For 15 crystals with the fcc structure, the table gives the density and volume per atom, all calculated in UPET 0.3.1 at the PET-OMat-S level.

| crystal | density (g/cm³) | volume per atom (Å³) |
|---|---|---|
| Ta | 15.90 | 18.90 |
| Rh | 12.17 | 14.04 |
| Bi | 11.13 | 31.18 |
| Er | 9.13 | 30.41 |
| Ni | 9.05 | 10.76 |
| Fe | 8.97 | 10.33 |
| Cd | 8.24 | 22.66 |
| Sb | 7.38 | 27.39 |
| Cr | 7.30 | 11.82 |
| Ga | 6.14 | 18.87 |
| V | 6.10 | 13.88 |
| Ti | 4.61 | 17.23 |
| Cs | 1.90 | 116.38 |
| Mg | 1.77 | 22.85 |
| Li | 0.57 | 20.09 |

Cs comes out on top for volume per atom with 116.38 Å³, while Fe sits at the bottom with 10.33 Å³. For this set, the volume per atom and the density look largely unrelated. For reference, density equals mean atomic mass over volume per atom. Taking the mass in u and the volume in Å³, a factor of 1.6605 converts the result to g/cm³. Compare Cd and Mg: almost the same volume per atom, at 22.66 Å³ and 22.85 Å³, but a density of 8.24 g/cm³ against 1.77 g/cm³.